## Calculated mean nearest-neighbour distance and minimum direct gap of films that contain aluminium

The following table holds calculated mean nearest-neighbour distance and minimum direct gap for 8 films that contain aluminium. The calculations used PBEsol and were run in Quantum ESPRESSO.

| crystal | crystal structure | film | mean nearest-neighbour distance (Å) | minimum direct gap (eV) |
|---|---|---|---|---|
| AlSb(110) | zinc blende | 8.7 Å | 2.65 | 1.170 |
| AlIn3N4(11-20) | P3m1 | 3.4 Å | 1.95 | 1.438 |
| ScAlInN3(010) | Imm2 | 6.7 Å | 2.13 | 1.531 |
| AlBN2(11-20) | P3m1 | 5.7 Å | 1.55 | 2.319 |
| LiAlO2(11-20) | R-3m | 7.0 Å | 1.87 | 3.281 |
| Al2O3(11-20) | R3m | 9.1 Å | 1.80 | 3.455 |
| ScAlO3(11-20) | R3c | 10.1 Å | 1.89 | 3.909 |
| LiAlF4(110) | P-43m | 8.8 Å | 1.72 | 6.668 |

No crystal here exceeds LiAlF4(110) in minimum direct gap, and none falls below AlSb(110). The minimum direct gap and the mean nearest-neighbour distance mostly move in opposite directions: crystals with a larger minimum direct gap usually show a smaller mean nearest-neighbour distance. ScAlO3(11-20) and AlBN2(11-20) depart from this pattern. The minimum direct gap is larger for ScAlO3(11-20) (3.909 eV) than for AlBN2(11-20) (2.319 eV), yet the mean nearest-neighbour distance of ScAlO3(11-20), at 1.89 Å, is larger than the 1.55 Å found for AlBN2(11-20). Averaged over the 3 crystals that contain nitrogen, the minimum direct gap is 1.763 eV. Over the remaining crystals it is 3.697 eV.